The table lists 9 crystals of space group P4/mmm with their mean nearest-neighbour distance and formation energy. I calculated all values with PBE in Quantum ESPRESSO 7.5.

| crystal | mean nearest-neighbour distance (Å) | formation energy (eV/atom) |
|---|---|---|
| Sr2ScVO6 | 2.09 | −2.8678 |
| Sr2LaNbO6 | 2.27 | −2.6868 |
| Ba2TaRuO6 | 2.17 | −2.4236 |
| K2TlAuI6 | 3.13 | −0.7888 |
| IrRuSi4 | 2.46 | −0.3563 |
| Ni3RuSi8 | 2.36 | −0.3534 |
| BaIn4Sn3 | 3.18 | −0.1721 |
| HfV3 | 2.66 | 0.0852 |
| Ru6SiGe | 2.67 | 0.1444 |

Where the mean nearest-neighbour distance is larger, the formation energy is usually higher too. Compare K2TlAuI6 with Ni3RuSi8: K2TlAuI6 has the larger mean nearest-neighbour distance (3.13 Å versus 2.36 Å), but a formation energy (−0.7888 eV/atom) that is lower than that of Ni3RuSi8 (−0.3534 eV/atom). Averaged over the 3 crystals that contain oxygen, the formation energy is −2.6594 eV/atom, against −0.2402 eV/atom for the rest.